This entry collects 10 sheets that contain iodine. For each one, the mean nearest-neighbour distance and band gap were calculated with PBEsol, and the runs were done in VASP.

```
crystal      mean nearest-neighbour distance (Å)  band gap (eV)
BiSbI6                                     3.021            2.3
CaSnI2F2                                   2.678            2.2
Ge4I5Br3                                   2.861            1.9
SnPbI2Br2                                  3.053            1.9
BiIO                                       2.675            1.6
TaNbSe2S2I4                                2.533            1.4
Na2ReI4Br2                                 2.702            0.8
LaYGeI2                                    3.044            0.2
CoPd5I2                                    2.677            0.0
FeI2                                       2.767            0.0
```

Within this table, the mean nearest-neighbour distance and the band gap look unrelated.